For 10 crystals of space group P2_13 that contain selenium we have calculated the band gap and lattice parameter a with PBE, and the runs were done in VASP. The results are tabulated below. The column of mean atomic mass comes from the chemical formula, not from the calculations.

```
crystal   mean atomic mass (u)  band gap (eV)   a (Å)
NiAsSe                    70.9            0.0  5.8788
NiSnSe                    85.5            0.0  6.1099
PdSnSe                   101.4            0.0  6.3791
PdSeS                     72.5            0.0  6.1141
RuTeSe                   102.5            0.3  6.2350
PtSnSe                   130.9            0.4  6.3664
Na3BiSe3                  73.6            1.8  9.0306
Na3SbSe3                  61.1            2.0  9.0824
Na3AsSe3                  54.4            2.0  8.9968
Na3PSe3                   48.1            2.1  8.9606
```

Mean band gap: 2.0 eV for the 4 crystals that contain sodium, 0.1 eV for all the others. There is a general tendency in the table for a larger lattice parameter a to go with a larger band gap, although it does not hold for every pair. Compare PdSnSe and RuTeSe. Although PdSnSe has the larger lattice parameter a (6.3791 Å, with 6.2350 Å for RuTeSe), its band gap is smaller, at 0.0 eV against 0.3 eV.